Calculated band gaps for crystals of three elements

10 crystals of three elements were calculated with GLLB-SC in GPAW. The table gives their band gaps. The crystal structures had been relaxed with PBE before these calculations. Mean atomic mass needs no calculation. The formula fixes it.

```
crystal	structure	mean atomic mass (u)	band gap (eV)
ZrSi2O6	C222	27.0	8.824
MgZnO2	P-6m2	30.4	2.947
Ti2SnO6	C222	34.5	6.136
CuScO2	P6_3/mmc	35.1	4.316
ZrSnO4	P-4m2	45.7	3.700
RbIO3	R3m	52.1	4.505
Si6Ge5Sn	Cm	54.2	0.531
CaPdBr6	R-3	78.2	1.545
Cs2SnI6	Fm-3m	127.3	1.001
ZnHg2Te3	C2	141.6	1.202
```

ZrSi2O6 has the largest band gap in the table, 8.824 eV, and Si6Ge5Sn the smallest, 0.531 eV. Crystals with a larger band gap mostly have a lower mean atomic mass. The trend breaks for RbIO3 and MgZnO2. Although the band gap of RbIO3 is larger, at 4.505 eV against 2.947 eV, its mean atomic mass of 52.1 u is higher than the 30.4 u of MgZnO2. Averaged over the 6 crystals that contain oxygen, the band gap is 5.071 eV. The remaining entries average 1.070 eV.